### On the density and mean nearest-neighbour distance of crystals that contain nickel

The table lists the density and mean nearest-neighbour distance of 10 crystals that contain nickel, calculated with MACE-MPA-0 in MACE. The mean atomic mass requires no calculation of the crystal. It follows from the formula alone.

| crystal | structure | mean atomic mass (u) | density (g/cm³) | mean nearest-neighbour distance (Å) |
|---|---|---|---|---|
| CoNi4Si10 | Immm | 38 | 4.8 | 2.3300 |
| Ni2Cu | I4/mmm | 60 | 8.9 | 2.4825 |
| ErNi4Ag | F-43m | 85 | 10.1 | 2.5918 |
| InNi2Au | F-43m | 107 | 11.8 | 2.6972 |
| Hf2Ni2SiGe | P-4m2 | 96 | 9.7 | 2.5104 |
| TiNi2PdGe4 | Pm | 70 | 7.6 | 2.4497 |
| NiCu | C2/m | 61 | 8.9 | 2.4845 |
| Zr2V3Ni | R-3m | 66 | 6.8 | 2.6900 |
| NiPd7B4 | Cm | 71 | 9.2 | 2.0852 |
| FeNiSb | P-62m | 79 | 8.6 | 2.5407 |

A higher density is, for the most part, accompanied by a higher mean atomic mass. Compare Ni2Cu and TiNi2PdGe4: the first has the higher density, 8.9 g/cm³ against 7.6 g/cm³, but its mean atomic mass is lower, 60 u against 70 u. Since density is mean atomic mass over volume per atom, TiNi2PdGe4 can fall below Ni2Cu in density despite its heavier atoms. Its atoms occupy more room, at 15.312 Å³ compared with 11.280 Å³. The density ranges from 4.8 g/cm³ for CoNi4Si10 to 11.8 g/cm³ for InNi2Au.